**Crystals that contain sodium: band gap and effective electron mass**

Listed below are the band gap and effective electron mass of 15 crystals that contain sodium. All values were obtained from calculations with PBE in Quantum ESPRESSO.

\begin{tabular}{lrrr}
\hline
crystal & structure & band gap (eV) & electron mass (mₑ) \\
\hline
Na2LaYO4 & C2/m & 3.8 & 0.449 \\
Na5LiF6 & P-3m1 & 6.2 & 0.618 \\
Na2PtH4 & I4/mmm & 2.1 & 0.552 \\
NaYSe2 & R-3m & 1.9 & 0.530 \\
NaLiSe2 & P3m1 & 0.3 & 0.208 \\
NaLi2N3O6 & Imm2 & 2.2 & 4.332 \\
NaScSe2 & R-3m & 1.3 & 0.691 \\
CsNa3F4 & Pm-3m & 3.7 & 0.542 \\
Na2PbO2 & C2/c & 1.9 & 0.796 \\
NaLiPtH4 & I-4m2 & 2.2 & 0.549 \\
NaSiGeN3 & Cm & 2.9 & 0.369 \\
Na3TaH6O7 & R3 & 4.3 & 0.547 \\
NaCuO & P4/mmm & 0.4 & 0.568 \\
NaO & Immm & 1.9 & 0.772 \\
Na2TaNbO6 & P4/m & 2.0 & 0.436 \\
\hline
\end{tabular}

Na5LiF6 is found to have the largest band gap in the table (6.2 eV), while NaLiSe2 has the smallest (0.3 eV). No consistent connection is found between the band gap and the effective electron mass of the crystals listed. A mean band gap of 1.2 eV is found for the 3 crystals that contain selenium, compared with 2.8 eV for the rest.